## Band gap and mean nearest-neighbour distance of crystals of space group R3

The table below lists the band gap and mean nearest-neighbour distance of 14 crystals of space group R3, calculated with PBEsol in VASP. The column for mean atomic mass requires no calculation, since it is determined by the chemical formula. Calculations of this kind do not show whether all of these crystals can be made. Some of them exist only on paper.

```
crystal     band gap (eV)  mean nearest-neighbour distance (Å)  mean atomic mass (u)
ZrTiZn2O6             2.7                                1.917                    37
V2MnGaO6              0.0                                1.934                    32
Zn5CdO6               0.4                                1.988                    45
ZrHfZn2O6             3.6                                2.007                    50
FeCo2NiS6             0.0                                2.183                    42
LaY3O6                4.2                                2.238                    50
FeCo6RuSi8            0.0                                2.288                    46
Pt4SbP7               0.7                                2.292                    93
Co8Si7Ge              0.0                                2.300                    46
Pt3Te3SeS2            0.0                                2.541                   123
Ge7Sn5                0.0                                2.545                    92
Nb3AlCuMo3            0.0                                2.555                    82
GaIn6As7              0.0                                2.572                    92
SrSiP                 0.0                                2.614                    49
```

The crystals SrSiP and ZrTiZn2O6 mark the two ends of the range in mean nearest-neighbour distance, with 2.614 Å and 1.917 Å, respectively. The data suggest that mean nearest-neighbour distance and mean atomic mass are linked, in the sense that a higher mean atomic mass is mostly found together with a larger mean nearest-neighbour distance.

A counterexample is provided by SrSiP and Pt4SbP7. The former has the larger mean nearest-neighbour distance, 2.614 Å as opposed to 2.292 Å, but the lower mean atomic mass, 49 u as opposed to 93 u. Another case of this kind concerns FeCo6RuSi8 and ZrHfZn2O6. The mean nearest-neighbour distance of FeCo6RuSi8, at 2.288 Å, is larger than the 2.007 Å found for ZrHfZn2O6. Nevertheless, its mean atomic mass is lower, with 46 u compared with 50 u.